The Young's modulus and density of 8 crystals of space group Pm are shown below. They were computed with the unnamed code at the rVV10 level. The mean atomic mass is not a calculated result. It follows from the chemical formula.

| crystal | Young's modulus (GPa) | density (g/cm³) | mean atomic mass (u) |
|---|---|---|---|
| Al4Si4TeS3 | 53.73 | 2.6 | 37.0 |
| ZnSnS2 | 38.31 | 4.0 | 62.1 |
| ZrTiSe3S3 | 58.58 | 4.5 | 59.0 |
| As3PSe6 | 46.59 | 4.9 | 73.0 |
| Ga2TeSe | 38.67 | 5.0 | 86.5 |
| TaNbMo2S8 | 81.71 | 5.2 | 60.2 |
| Sn4TeSeS2 | 38.00 | 5.3 | 93.2 |
| Ge3PbSe4 | 39.98 | 5.6 | 92.6 |

The table shows a tendency. The higher the mean atomic mass, the lower the Young's modulus, in most cases. Compare TaNbMo2S8 and Al4Si4TeS3. The mean atomic mass is 60.2 u for TaNbMo2S8 and 37.0 u for Al4Si4TeS3. The Young's modulus is 81.71 GPa for TaNbMo2S8 and 53.73 GPa for Al4Si4TeS3. So TaNbMo2S8 has the higher mean atomic mass but the higher Young's modulus.

Among these crystals, the Young's modulus is highest for TaNbMo2S8 and lowest for Sn4TeSeS2. The values are 81.71 GPa and 38.00 GPa. Averaged over the 5 crystals that contain selenium, the Young's modulus is 44.36 GPa. Averaged over the others, it is 57.92 GPa.